Table of outward shift of the neighbours, maximum shift of a host atom and defect formation energy for point defects in crystals that contain manganese

For 8 point defects in crystals that contain manganese, the table gives the outward shift of the neighbours, maximum shift of a host atom and defect formation energy, all calculated in UPET at the PET-OMat-S level.

| crystal | crystal structure | defect | mean outward shift of neighbours (Å) | max. shift of a host atom (Å) | defect formation energy (eV) |
|---|---|---|---|---|---|
| MnGa2S4 | I-4 | Ga vacancy (site 2 of 2), cell of 34 atoms | -0.355 | 0.6 | 3.796 |
| MnCoNiSn | F-43m | Sn-on-Co antisite, cell of 32 atoms | 0.140 | 0.2 | 2.573 |
| Mn6SnBi | P-6m2 | Mn vacancy (12-fold site), cell of 23 atoms | -0.004 | 0.1 | 0.980 |
| MnPtSb | half-Heusler | Sb-on-Mn antisite, cell of 24 atoms | 0.028 | 0.1 | 0.674 |
| LiMnPd2 | Heusler | Mn-on-Pd antisite, cell of 32 atoms | 0.067 | 0.1 | 1.727 |
| MnNi | CsCl type | Ni-on-Mn antisite, cell of 32 atoms | 0.016 | 0.0 | 0.172 |
| Mn2HN | R-3m | H vacancy, cell of 27 atoms | -0.001 | 0.0 | 0.143 |
| MnFeNi | P3m1 | Fe-on-Mn antisite, cell of 27 atoms | 0.002 | 0.0 | 0.051 |

Among these, the Ga vacancy in MnGa2S4 has the highest defect formation energy (3.796 eV) and the Fe-on-Mn antisite in MnFeNi has the lowest defect formation energy (0.051 eV). The maximum shift of a host atom and the defect formation energy mostly move together, so a larger maximum shift of a host atom usually means a higher defect formation energy. The defect energies are for neutral defects, with atoms taken from or given to the pure elements.